### Crystals of space group I4/mmm: volume per atom and density

Here are 14 crystals of space group I4/mmm with their volume per atom and density. The values come from r2SCAN calculations run in the unnamed code. The mean atomic mass column comes straight from the formula, not from the calculations.

```
crystal   mean atomic mass (u)  volume per atom (Å³)  density (g/cm³)
Al                        27.0                 16.36              2.7
Ti3C                      38.9                 12.91              5.0
Sc2Al                     39.0                 21.24              3.0
K                         39.1                 75.59              0.9
Ca                        40.1                 43.33              1.5
EuAl4                     52.0                 21.04              4.1
Ni                        58.7                 11.52              8.5
Ti2Ag                     67.9                 17.09              6.6
SrCu2As2                  72.9                 18.96              6.4
Al2Pt                     83.0                 17.14              8.0
Rb                        85.5                 94.90              1.5
Sb                       121.8                 27.80              7.3
Hf2N                     123.7                 14.73             13.9
AlAu2                    140.3                 16.39             14.2
```

Crystals with a higher density mostly have a smaller volume per atom, though not in every case. Sb doesn't fit that tendency. Its density is higher than that of Al (7.3 g/cm³ against 2.7 g/cm³), yet its volume per atom is larger (27.80 Å³ against 16.36 Å³). Sb has the larger volume per atom but is still the denser of the two, because its atoms are heavier on average: 121.8 u against 27.0 u for Al. Density is mean atomic mass over volume per atom, so that accounts for it fully. The highest density here belongs to AlAu2, at 14.2 g/cm³. The lowest density belongs to K, at 0.9 g/cm³.